### On the mean nearest-neighbour distance, elastic constant C11 and shear modulus of crystals that contain manganese

Set out below are the mean nearest-neighbour distance, elastic constant C11 and shear modulus of 10 crystals that contain manganese. Every value was calculated with MACE 0.3.16, using MACE-MPA-0.

```
crystal	structure	mean nearest-neighbour distance (Å)	C11 (GPa)	shear modulus (GPa)
MnNi2Sb	Heusler	2.64	141	27.0
MnCo3	P4/mmm	2.45	164	47.1
Mn2Fe3CoNi4	P4mm	2.52	235	76.5
MnAlCdCu	P4mm	2.63	145	43.4
MnFeTe2	P-3m1	2.72	84	31.1
MnW3	R-3m	2.70	421	124.6
Mn2FeCo2	I4/mmm	2.41	295	90.7
V2MnCoP2	R3m	2.32	295	52.3
VMnN	I-4m2	1.95	314	73.7
MnSbO3	R3m	2.01	141	33.3
```

In most cases, the crystal with the higher shear modulus of a given pair is also the one with the higher elastic constant C11. The tendency does not hold for Mn2Fe3CoNi4 and V2MnCoP2. Although the shear modulus of Mn2Fe3CoNi4 is higher (76.5 GPa as against 52.3 GPa), its elastic constant C11 of 235 GPa is lower than the 295 GPa of V2MnCoP2. The extremes of shear modulus are found in MnW3 (124.6 GPa) and MnNi2Sb (27.0 GPa).